# Table of effective electron mass and minimum direct gap for sheets that contain sulfur

The following table gives effective electron mass and minimum direct gap for 6 sheets that contain sulfur. Each value is a calculated one. The method is r2SCAN, and the program is GPAW 26.7.0. All structures were first relaxed with r2SCAN+D3(BJ). The calculations here used those structures.

| crystal | form | electron mass (mₑ) | minimum direct gap (eV) |
|---|---|---|---|
| WSeS | single layer | 0.33 | 1.8 |
| HfS2 | single layer | 0.45 | 2.4 |
| PtSnS4 | single layer | 0.50 | 2.0 |
| Ga2In2Se3S | 2 layers | 0.17 | 1.6 |
| Sn4TeSe4S3 | 2 layers | 0.32 | 1.0 |
| Mo2SeS3 | single layer | 0.47 | 1.7 |

In this table, the minimum direct gap of HfS2 is the largest, at 2.4 eV. That of Sn4TeSe4S3 is the smallest, at 1.0 eV. Crystals with a larger minimum direct gap mostly have a larger effective electron mass as well. WSeS and Mo2SeS3 go against this trend. WSeS has the larger minimum direct gap of the two, 1.8 eV against 1.7 eV. Yet its effective electron mass is smaller: 0.33 mₑ against 0.47 mₑ.